Calculated maximum shift of a host atom, defect formation energy and outward shift of the neighbours of oxygen vacancies in crystals that contain oxygen

This table collects calculated maximum shift of a host atom, defect formation energy and outward shift of the neighbours for 7 oxygen vacancies in crystals that contain oxygen. All values come from MACE-MPA-0 calculations carried out in MACE 0.3.16.

| crystal | crystal structure | defect | max. shift of a host atom (Å) | defect formation energy (eV) | mean outward shift of neighbours (Å) |
|---|---|---|---|---|---|
| Sr3PbO | Pm-3m | O vacancy, cell of 39 atoms | 0.1 | 6.60 | 0.099 |
| BaZrO3 | I4/mcm | O vacancy (site 1 of 2), cell of 29 atoms | 0.1 | 6.07 | 0.058 |
| KLiTa2O6 | Pmm2 | O vacancy (next to 2 Ta), cell of 29 atoms | 0.2 | 5.91 | 0.056 |
| HfSnO4 | Cmmm | O vacancy (next to 1 Hf and 2 Sn), +1.6% biaxial strain in the (100) plane, cell of 23 atoms | 0.2 | 4.51 | 0.072 |
| MgZn3O4 | Cm | O vacancy (site 4 of 8), cell of 31 atoms | 0.2 | 4.84 | -0.160 |
| TiIrO4 | Cmmm | O vacancy (next to 1 Ir and 2 Ti), cell of 23 atoms | 0.6 | 3.21 | -0.019 |
| HfSi3O8 | C2 | O vacancy (site 2 of 4), cell of 23 atoms | 0.7 | 5.77 | -0.356 |

The maximum shift of a host atom and the outward shift of the neighbours broadly move in opposite directions: where the former is larger, the latter is usually smaller. Compared with the O vacancy in BaZrO3, the O vacancy in HfSnO4 has the larger maximum shift of a host atom (0.2 Å against 0.1 Å) and yet the larger outward shift of the neighbours (0.072 Å against 0.058 Å). No crystal in the table exceeds the outward shift of the neighbours of the O vacancy in Sr3PbO, which is 0.099 Å, and none falls below that of the O vacancy in HfSi3O8, which is -0.356 Å. The defects considered carry no charge, and their energies assume atoms are exchanged with the pure elements.